For 8 crystals of space group I4/mmm that contain sulfur, the table gives the Debye temperature and longitudinal speed of sound as calculated with PET-OMat-S in UPET 0.3.1.

| crystal | elastic Debye temperature (K) | longitudinal speed of sound (km/s) |
|---|---|---|
| Cu2PbS2 | 152 | 3.354 |
| Sn5Te4S | 198 | 3.286 |
| K6SeS2 | 207 | 3.771 |
| Sr2MnS4 | 278 | 4.685 |
| BaCu2S2 | 295 | 4.460 |
| Na6SeS2 | 299 | 4.546 |
| FeCo8Se6S2 | 346 | 5.016 |
| Li6SeS2 | 485 | 6.062 |

Crystals with a higher Debye temperature tend to have a higher longitudinal speed of sound as well, although the trend is not strict. The tendency does not hold for Sn5Te4S and Cu2PbS2. With a Debye temperature of 198 K, Sn5Te4S exceeds Cu2PbS2 (152 K) in this respect, but its longitudinal speed of sound of 3.286 km/s is lower than that of Cu2PbS2, which is 3.354 km/s. Of all crystals listed, Li6SeS2 shows the highest Debye temperature, at 485 K, while Cu2PbS2 shows the lowest, at 152 K. Averaged over the 4 crystals that contain selenium, the Debye temperature is 334 K, compared with 231 K for the rest.